### Numerical experiment: mean nearest-neighbour distances of crystals of space group I4mm that contain tin

In this experiment 12 crystals of space group I4mm that contain tin were calculated with PBE in VASP 6.6.1, and their mean nearest-neighbour distances are set out below. Only the mean atomic mass is not a computed value. It is given by the formula of each crystal.

```
crystal        mean nearest-neighbour distance (Å)  mean atomic mass (u)
CaCuSnO4                                     2.067                    41
BaTi2SnO6                                    2.002                    45
CuSnO2                                       2.068                    54
WSnO5                                        1.872                    55
ZnSn2PbO4                                    2.182                    72
Zr2HfSnPb4O12                                2.159                    75
SnAs                                         2.737                    97
LuCo2GeSn                                    2.490                    97
Cu2AgAuSn2                                   2.724                   112
In5Sn7                                       3.113                   117
SnSb                                         2.924                   120
InAuSn                                       3.031                   144
```

The mean nearest-neighbour distance and the mean atomic mass broadly go together: crystals whose mean nearest-neighbour distance is larger mostly have a higher mean atomic mass. A departure from this is found for CaCuSnO4 and WSnO5. Although the mean nearest-neighbour distance of CaCuSnO4 is larger (2.067 Å versus 1.872 Å), its mean atomic mass is lower (41 u versus 55 u). The largest mean nearest-neighbour distance belongs to In5Sn7 (3.113 Å) and the smallest to WSnO5 (1.872 Å).